## Substitution energy and distance to the site's neighbours across lead-doped crystals

This page lists the substitution energy and distance to the site's neighbours of 13 lead-doped crystals. I calculated all values with PET-OMat-S+D3(BJ) in UPET.

```
crystal	crystal structure	defect	substitution energy (eV)	mean distance to neighbours (Å)
BiSbBr6	R3	Pb-doped, cell of 32 atoms	0.15	3.0138
InTe	P6_3/mmc	Pb-doped, −1.2% biaxial strain in the (0001) plane, cell of 32 atoms	0.88	2.9634
BiSb3Te3Se3	P1	Pb-doped, cell of 30 atoms	-0.43	3.1351
AlInP2	Cm	Pb-doped, cell of 32 atoms	2.18	2.6155
Al2GaInP4	Pm	Pb-doped, cell of 32 atoms	1.33	2.5829
TiBr3	–	Pb-doped, sheet, cell of 32 atoms	1.53	2.9426
GaInCu2S4	I-4	Pb-doped, cell of 32 atoms	1.53	2.7606
MgAlInO4	R3m	Pb-doped, cell of 28 atoms	6.80	2.1958
AlGa4As5	I-4	Pb-doped, cell of 40 atoms	1.73	2.7069
Ga3InSe4	P3m1	Pb-doped, cell of 32 atoms	1.32	2.7468
GaIn3Se3S	P3m1	Pb-doped, cell of 32 atoms	1.09	2.8270
Y2MgS4	spinel	Pb-doped, cell of 28 atoms	5.04	2.8341
Bi4Sb2Te9	–	Pb-doped, sheet, cell of 30 atoms	-0.26	3.2067
```

On the whole, substitution energy falls as distance to the site's neighbours rises in this table, with some exceptions. Pb-doped Y2MgS4 does not fit the trend. Compared with Pb-doped Al2GaInP4, its distance to the site's neighbours is larger (2.8341 Å against 2.5829 Å), while its substitution energy is higher (5.04 eV against 1.33 eV). The highest substitution energy in the table belongs to Pb-doped MgAlInO4 (6.80 eV), the lowest to Pb-doped BiSb3Te3Se3 (-0.43 eV). The defects are neutral, and their energies are for atoms exchanged with the pure elements.